Maximum zone-centre phonon frequency without LO shift, minimum optical phonon frequency and formation energy for a set of crystals of space group P4/mmm

Below are the maximum zone-centre phonon frequency without LO shift, minimum optical phonon frequency and formation energy of 15 crystals of space group P4/mmm. All values were calculated with MACE-MPA-0, using MACE 0.3.16.

| crystal | max. phonon at Γ, no LO shift (cm⁻¹) | min. optical phonon at Γ (cm⁻¹) | formation energy (eV/atom) |
|---|---|---|---|
| Ba3ZrSn2O9 | 657 | 69.01 | -2.680 |
| LaLuGa2O6 | 763 | -260.76 | -2.628 |
| Sr2ZrRuO6 | 713 | -79.23 | -2.615 |
| MgTiAl2O6 | 856 | -328.34 | -2.483 |
| LiScNb2O6 | 711 | -289.50 | -2.456 |
| NbPb2SbO6 | 543 | -180.91 | -1.680 |
| ScInN2 | 467 | 145.53 | -0.803 |
| TaNbV2C4 | 684 | 110.13 | -0.501 |
| TiTa2Ru3 | 259 | 47.88 | -0.478 |
| Al4CuIr | 350 | 92.63 | -0.374 |
| ZnAgPt2 | 177 | 87.42 | -0.244 |
| CoNiB2 | 490 | 138.59 | -0.101 |
| Fe4Co3Rh | 269 | 142.76 | -0.040 |
| TiCo6AgC2 | 610 | 82.70 | -0.023 |
| NbCo2Cu | 241 | 157.35 | 0.001 |

The formation energy tends to fall as the maximum zone-centre phonon frequency without LO shift rises. TiCo6AgC2 and TiTa2Ru3 run against this tendency. TiCo6AgC2 has the higher maximum zone-centre phonon frequency without LO shift, 610 cm⁻¹ against 259 cm⁻¹, but its formation energy, -0.023 eV/atom, is higher than the -0.478 eV/atom of TiTa2Ru3. Averaged over the 6 crystals that contain oxygen, the formation energy is -2.424 eV/atom. Averaged over the others, it is -0.285 eV/atom.

Negative values in the phonon table are to be read as imaginary frequencies. They indicate that this form of the structure is not stable.